For 6 crystals that contain lead, transverse speed of sound, density of states near the Fermi level and bulk modulus were computed at the rev-vdW-DF2 level with CP2K, as listed below.

| crystal | transverse speed of sound (km/s) | DOS within 0.2 eV of the Fermi level (states/eV per atom) | bulk modulus (GPa) |
|---|---|---|---|
| PdPb (NiAs type) | 1.428 | 0.538 | 78.5 |
| PtPb (NiAs type) | 1.495 | 0.519 | 92.4 |
| LaPb3 (Cu3Au type) | 1.352 | 0.592 | 46.5 |
| Pd3Pb (Cu3Au type) | 1.910 | 0.339 | 130.5 |
| Si3Ge5Pb2 (I-4m2) | 2.379 | 0.094 | 51.8 |
| IrPb (NiAs type) | 1.613 | 0.893 | 117.8 |

Si3Ge5Pb2 has the highest transverse speed of sound in the table, 2.379 km/s, and LaPb3 the lowest, 1.352 km/s. Crystals with a higher density of states near the Fermi level mostly have a lower transverse speed of sound. The trend breaks for IrPb and PdPb. Although the density of states near the Fermi level of IrPb is higher, at 0.893 states/eV per atom against 0.538 states/eV per atom, its transverse speed of sound of 1.613 km/s is higher than the 1.428 km/s of PdPb.